For 19 films that contain carbon, the table gives the surface energy and mean nearest-neighbour distance as calculated with PBEsol in GPAW 26.7.0.

```
crystal          crystal structure    film  surface energy (J/m²)  mean nearest-neighbour distance (Å)
Rb2PdC2(11-20)               P-3m1   8.0 Å                  0.353                                2.078
K2PtC2(11-20)                P-3m1   7.6 Å                  0.403                                2.024
SiC(100)                      Ama2   8.6 Å                  0.506                                1.726
Si3Ge3C2(11-20)               P3m1   5.0 Å                  0.770                                2.045
LiC(010)                      Immm  12.0 Å                  0.935                                1.721
Y2C(10-11)                    R-3m   6.1 Å                  1.290                                2.322
Ga3InC3(11-20)               P-6m2   5.2 Å                  1.572                                2.019
TiTaC2(110)                 P4/mmm   8.8 Å                  1.763                                2.120
HfTaNbC3(010)                 Imm2   6.7 Å                  1.765                                2.178
Ta4WC5(010)                   Immm   4.4 Å                  1.872                                2.136
TiNbC2(110)                 P4/mmm   4.4 Å                  1.952                                2.125
SiSnC2(11-20)                  R3m  10.0 Å                  2.022                                1.918
TiC(110)               zinc blende  10.0 Å                  2.060                                1.987
VSiC2(11-20)                   R3m   4.6 Å                  2.294                                1.840
MoSi3C4(11-20)                P3m1   6.2 Å                  2.441                                1.842
TaNbCS(010)                   Imm2   4.7 Å                  2.656                                2.234
TaC(110)                 rock salt  11.0 Å                  3.628                                2.172
MoC(11-20)                 WC type   7.2 Å                  3.734                                2.101
TiTa2C3(10-10)               P-3m1  10.8 Å                  4.140                                2.078
```

No clear connection between mean nearest-neighbour distance and surface energy appears among the crystals listed. For the surface energy, the extremes are TiTa2C3(10-10) at 4.140 J/m² and Rb2PdC2(11-20) at 0.353 J/m². Similar mean nearest-neighbour distance does not mean similar surface energy. For HfTaNbC3(010) and TaC(110) the mean nearest-neighbour distance is 2.178 Å and 2.172 Å, the surface energy 1.765 J/m² and 3.628 J/m². Averaged over the 6 crystals that contain tantalum, the surface energy is 2.637 J/m², compared with 1.564 J/m² for the rest.